The table below lists the densities of states near the Fermi level of 9 crystals of four elements, calculated with PBE in Quantum ESPRESSO 7.5. Atomic positions and cells were taken from a prior relaxation with PBEsol. Mean atomic masses are listed for reference. They follow from the formulas rather than from the calculations.

| crystal | DOS within 0.2 eV of the Fermi level (states/eV per atom) | mean atomic mass (u) |
|---|---|---|
| La2FeSiO6 (P4/mmm) | 0.21 | 45.77 |
| TiMoSi3Ge (C2) | 0.42 | 50.12 |
| ZrHfVN3 (Imm2) | 0.43 | 60.45 |
| CrWCN (P3m1) | 0.52 | 65.46 |
| ScPb2PS6 (Fm-3m) | 0.45 | 68.27 |
| NaAgHgO2 (I4mm) | 0.11 | 72.69 |
| MgScPtSi (P6_3mc) | 0.29 | 73.11 |
| NiPdPt2Si4 (Pm) | 0.28 | 83.45 |
| La2NiCuSb4 (P-4m2) | 0.42 | 110.89 |

At 0.52 states/eV per atom, the density of states near the Fermi level of CrWCN is the highest listed, whereas that of NaAgHgO2, at 0.11 states/eV per atom, is the lowest. Within this table there is no discernible connection between the density of states near the Fermi level and the mean atomic mass.